The table below gives the volume per atom and band gap of 8 crystals of 5 elements. All values were calculated with MS2 in VASP 6.6.1.

\begin{tabular}{lrr}
\hline
crystal & volume per atom (Å³) & band gap (eV) \\
\hline
CsSnIBrCl (Pmmm) & 40.56 & 0.32 \\
MgCdHg2SeS3 (Pm) & 25.76 & 0.56 \\
Ca2Cd2SbAsI2 (Fmm2) & 40.68 & 1.40 \\
Mg2CdHgSeS3 (Amm2) & 24.86 & 1.49 \\
KLaZrTiO6 (I-4) & 12.85 & 2.98 \\
BaTiSnPbO6 (F-43m) & 13.06 & 3.23 \\
YSc2AlSi4O14 (C2) & 11.38 & 4.70 \\
CsRbNa2Be2F8 (P3) & 17.12 & 6.76 \\
\hline
\end{tabular}

If one sorts the crystals by band gap, the volume per atom mostly moves the other way: a larger band gap tends to come with a smaller volume per atom. One exception is CsRbNa2Be2F8. Its band gap is larger than that of KLaZrTiO6 (6.76 eV against 2.98 eV), and still its volume per atom, at 17.12 Å³, is larger than that of KLaZrTiO6, at 12.85 Å³. Averaged over the 3 crystals that contain cadmium, the band gap is 1.15 eV. The remaining crystals give a mean of 3.60 eV.